The table below lists the change in volume per atom and distance to the site's neighbours of 13 vanadium-doped crystals, as calculated with r2SCAN in VASP 6.6.1.

```
crystal  crystal structure                     defect  change in volume (%)  mean distance to neighbours (Å)
HfTiS4                Cmmm  V-doped, cell of 24 atoms                -2.856                           2.3847
LiNbO2            P6_3/mmc  V-doped, cell of 32 atoms                -1.653                           2.0832
NbSiAs              P4/nmm  V-doped, cell of 24 atoms                -1.339                           2.6423
ReWO6                Fm-3m  V-doped, cell of 32 atoms                -1.239                           1.8973
Ta3WN4               P-6m2  V-doped, cell of 32 atoms                -1.139                           2.1992
Ta2W                P4/mmm  V-doped, cell of 24 atoms                -1.024                           2.8285
Ti3Cu           Cu3Au type  V-doped, cell of 32 atoms                -0.778                           2.7534
Ti5C2N3               C2/m  V-doped, cell of 30 atoms                -0.771                           2.1287
HfW2           cubic Laves  V-doped, cell of 24 atoms                -0.750                           2.6482
MoSi2               P6_222  V-doped, cell of 27 atoms                -0.665                           2.5800
AlRu             CsCl type  V-doped, cell of 32 atoms                -0.005                           2.5665
GaSb           zinc blende  V-doped, cell of 32 atoms                 0.360                           2.6742
SiC            zinc blende  V-doped, cell of 54 atoms                 0.680                           1.9620
```

At the upper end of the change in volume per atom values stands V-doped SiC, with 0.680 %. At the lower end stands V-doped HfTiS4, with -2.856 %. Within this table, the change in volume per atom and the distance to the site's neighbours show no clear relation to each other. A similar change in volume per atom does not imply a similar distance to the site's neighbours: V-doped Ti3Cu and V-doped Ti5C2N3, at -0.778 % and -0.771 %, have distance to the site's neighbours values of 2.7534 Å and 2.1287 Å. A mean change in volume per atom of -1.468 % is found for the 3 entries that contain titanium, compared with -0.677 % for the rest of the table.